We calculated the density of states near the Fermi level and work function of 16 sheets that contain selenium with LDA in Quantum ESPRESSO 7.5, and the table summarizes the results. Structural relaxation was done beforehand with PBE+D3(BJ).

| crystal | form | DOS within 0.2 eV of the Fermi level (states/eV per atom) | work function (eV) |
|---|---|---|---|
| VSe2 | single layer | 0.849 | 5.28 |
| ReSeS | 4 layers | 0.652 | 4.51 |
| NbSeS | 4 layers | 0.871 | 5.89 |
| VSeS | 3 layers | 0.749 | 5.20 |
| ReMoSe4 | single layer | 0.430 | 4.60 |
| TaMoSe4 | 2 layers | 0.603 | 5.70 |
| TiMoSe4 | 3 layers | 0.585 | 5.84 |
| NbMoSe4 | 2 layers | 0.672 | 5.77 |
| Mo3Se4 | single layer | 0.580 | 4.97 |
| NbSe2 | 5 layers | 0.879 | 5.86 |
| TaSe2 | 5 layers | 0.582 | 4.99 |
| TaNbSe2S2 | single layer | 0.543 | 5.24 |
| Sc2Te2Se | 2 layers | 0.120 | 5.36 |
| HfTaSe4 | 3 layers | 0.390 | 5.14 |
| TiSe2 | 5 layers | 0.326 | 5.61 |
| TiSnSe4 | single layer | 0.220 | 5.93 |

For this set of crystals, the density of states near the Fermi level does not follow the work function in any obvious way. Compare VSe2 and TaNbSe2S2. Their work functions are almost equal, 5.28 eV and 5.24 eV, while the density of states near the Fermi level is 0.849 states/eV per atom for VSe2 and 0.543 states/eV per atom for TaNbSe2S2.